# Fermi velocities of crystals of two elements

We calculated the Fermi velocities of 7 crystals of two elements with PBE+SOC in GPAW, and the results are listed below. The structures used here come from an earlier relaxation with r2SCAN. Unlike the other columns, the mean atomic mass needs no calculation: it comes straight from the formula.

```
crystal,mean atomic mass (u),mean Fermi velocity (×10⁵ m/s)
PtW (Pmma),189,3.8
AgW (Pmma),146,4.0
GeSn (NiAs type),96,9.3
AgF (rock salt),63,2.1
ZrCu (CsCl type),77,3.0
VB2 (P6/mmm),24,4.9
NbB2 (P6/mmm),38,8.1
```

In this table, the Fermi velocity and the mean atomic mass show no clear relation to each other. The Fermi velocity ranges from 2.1 ×10⁵ m/s for AgF up to 9.3 ×10⁵ m/s for GeSn.